A table of effective hole mass and lattice parameter a for crystals of space group P4/mmm

Using SIESTA with vdW-DF-C09, the effective hole mass and lattice parameter a of 7 crystals of space group P4/mmm were calculated, and they are listed in the following table. The mean atomic mass is taken from the formula, so it is not an output of the calculations.

```
crystal     mean atomic mass (u)  hole mass (mₑ)  a (Å)
SrZrSnPbO6                    60             1.5   4.13
SrHfSnPbO6                    69             1.5   4.11
Mg2HfTiO6                     37             1.6   3.95
TiSiPb2O6                     59             0.4   3.87
NaScTi2O6                     26             1.1   3.80
RbTlH2                        73             0.4   3.41
ScAlN2                        25             0.3   3.04
```

Crystals with a larger lattice parameter a mostly have a larger effective hole mass as well. The tendency does not hold for SrZrSnPbO6 and Mg2HfTiO6. Although the lattice parameter a of SrZrSnPbO6 is larger (4.13 Å against 3.95 Å), its effective hole mass is smaller (1.5 mₑ against 1.6 mₑ). Mg2HfTiO6 has the largest effective hole mass in the table, 1.6 mₑ, and ScAlN2 has the smallest, 0.3 mₑ.